The table lists 9 films that contain selenium with their ionisation energy and minimum direct gap. I calculated all values with PBE in SIESTA 5.4.2.

| crystal | crystal structure | film | ionisation energy (eV) | minimum direct gap (eV) |
|---|---|---|---|---|
| Cd5Se2S3(11-20) | R3m | 4.3 Å | 5.82 | 2.272 |
| AlAgSe2(110) | I-42d | 10.7 Å | 5.64 | 1.816 |
| Sn5Se3S2(11-20) | R-3m | 6.3 Å | 4.44 | 0.461 |
| Hf5Se2O8(001) | – | 13 Å, Se at the surface | 6.22 | 2.053 |
| Zn2SeS(11-20) | P3m1 | 7.9 Å | 6.14 | 2.499 |
| SnPbSeS(11-20) | R3m | 6.4 Å | 4.35 | 0.931 |
| InCuSe2(110) | I-42d | 6.2 Å | 5.22 | 1.068 |
| Cd2SeS(11-20) | R-3m | 7.9 Å | 5.06 | 0.315 |
| Sn4PbTe4Se(110) | I4mm | 9.6 Å | 4.39 | 0.540 |

For ionisation energy, the range runs from 4.35 eV for SnPbSeS(11-20) up to 6.22 eV for Hf5Se2O8(001). I see a tendency for a larger minimum direct gap to go with a higher ionisation energy. It is not without exceptions. SnPbSeS(11-20) and Cd2SeS(11-20) do not fit the tendency. With 0.931 eV against 0.315 eV, SnPbSeS(11-20) has the larger minimum direct gap, while its ionisation energy of 4.35 eV is lower than the 5.06 eV of Cd2SeS(11-20). Mean ionisation energy: 4.39 eV for the 3 crystals that contain tin, 5.68 eV for all others.